### The shear modulus, Poisson's ratio, longitudinal speed of sound and Debye temperature of crystals of space group Pm-3m

For 17 crystals of space group Pm-3m, the shear modulus, Poisson's ratio, longitudinal speed of sound and Debye temperature were calculated with PET-OMat-S using UPET 0.3.1 and are given below.

\begin{tabular}{lrrrr}
\hline
crystal & shear modulus (GPa) & Poisson's ratio & longitudinal speed of sound (km/s) & elastic Debye temperature (K) \\
\hline
HgPb3Te4 & 16.89 & 0.3074 & 2.73 & 148.06 \\
La4Bi3Sb & 23.38 & 0.2869 & 3.25 & 177.69 \\
Pb4Se3S & 23.67 & 0.2827 & 3.17 & 187.78 \\
CdPb3Se4 & 23.79 & 0.2889 & 3.25 & 191.94 \\
Ca3GeP & 22.33 & 0.2445 & 5.28 & 321.47 \\
ScHfCo2 & 60.02 & 0.2929 & 4.75 & 341.75 \\
S & 23.62 & 0.3797 & 6.28 & 359.78 \\
TlCo3N & 75.70 & 0.3167 & 5.03 & 381.75 \\
Li8Se3S & 25.13 & 0.1972 & 5.08 & 395.61 \\
Al4As3P & 43.16 & 0.2823 & 5.83 & 406.34 \\
Al8Co3Ni & 45.13 & 0.3232 & 6.47 & 445.92 \\
Al4AsP3 & 46.52 & 0.2752 & 6.67 & 479.02 \\
Ho3YN4 & 123.92 & 0.1880 & 5.94 & 495.47 \\
Zr3HfN4 & 131.15 & 0.2717 & 6.90 & 559.18 \\
GaFe3C & 116.77 & 0.2560 & 6.71 & 580.87 \\
Mn4C & 118.24 & 0.2773 & 7.33 & 610.83 \\
NdB6 & 101.68 & 0.2450 & 7.83 & 695.23 \\
\hline
\end{tabular}

A higher Debye temperature mostly goes with a higher shear modulus. Li8Se3S departs from this trend: its Debye temperature of 395.61 K exceeds the 341.75 K of ScHfCo2, yet its shear modulus of 25.13 GPa is lower than the 60.02 GPa of ScHfCo2. A further exception is Al8Co3Ni: its Debye temperature is higher than that of TlCo3N (445.92 K against 381.75 K), yet its shear modulus is lower (45.13 GPa against 75.70 GPa).